# Worked example with crystals with the cubic perovskite structure: shear modulus, elastic constant C44, elastic constant C12 and volume per atom

In this example, GPAW 26.7.0 and PBE were used to calculate the shear modulus, elastic constant C44, elastic constant C12 and volume per atom for 17 crystals with the cubic perovskite structure, and the results are collected in the table below. Measured volumes are usually slightly smaller than those from PBE, so the calculated densities are slightly too low.

| crystal | shear modulus (GPa) | C44 (GPa) | C12 (GPa) | volume per atom (Å³) |
|---|---|---|---|---|
| YAlO3 | 138.7 | 144.11 | 117.7 | 10.28 |
| CaTiO3 | 103.8 | 95.00 | 97.7 | 11.76 |
| BaTaO3 | 93.7 | 76.94 | 94.7 | 14.05 |
| PbTiO3 | 91.0 | 96.39 | 118.2 | 12.50 |
| SrZrO3 | 91.0 | 75.51 | 73.6 | 14.45 |
| BaNbO3 | 91.0 | 81.69 | 98.7 | 13.99 |
| SrNbO3 | 84.9 | 63.90 | 88.3 | 13.34 |
| AlInO3 | 81.7 | 92.40 | 135.0 | 10.33 |
| SnPbO3 | 81.3 | 77.64 | 90.5 | 13.93 |
| CrPbO3 | 49.6 | 100.37 | 167.2 | 11.68 |
| RbMnF3 | 25.8 | 23.05 | 41.7 | 16.03 |
| CsPbF3 | 15.7 | 9.85 | 18.9 | 23.47 |
| CsCdCl3 | 14.2 | 12.77 | 19.2 | 30.03 |
| RbGeBr3 | 11.9 | 8.40 | 9.9 | 34.45 |
| RbSnBr3 | 8.1 | 4.22 | 7.0 | 40.65 |
| CsPbBr3 | 8.0 | 4.29 | 6.6 | 43.32 |
| RbPbBr3 | 7.5 | 3.59 | 6.3 | 42.66 |

Among these crystals, CsPbBr3 has the largest volume per atom (43.32 Å³). The smallest value, 10.28 Å³, is found for YAlO3. One trend stands out: when the volume per atom is larger, the elastic constant C44 is in most cases lower. Not every pair follows it. Compare BaTaO3 and SrNbO3: the volume per atom of BaTaO3 is 14.05 Å³, that of SrNbO3 is 13.34 Å³, but for the elastic constant C44 we find 76.94 GPa for BaTaO3 and 63.90 GPa for SrNbO3, so the elastic constant C44 of BaTaO3 is higher. Here is another way to group the data. Taking only the 4 crystals that contain bromine, the mean volume per atom is 40.27 Å³. All the others give 15.06 Å³.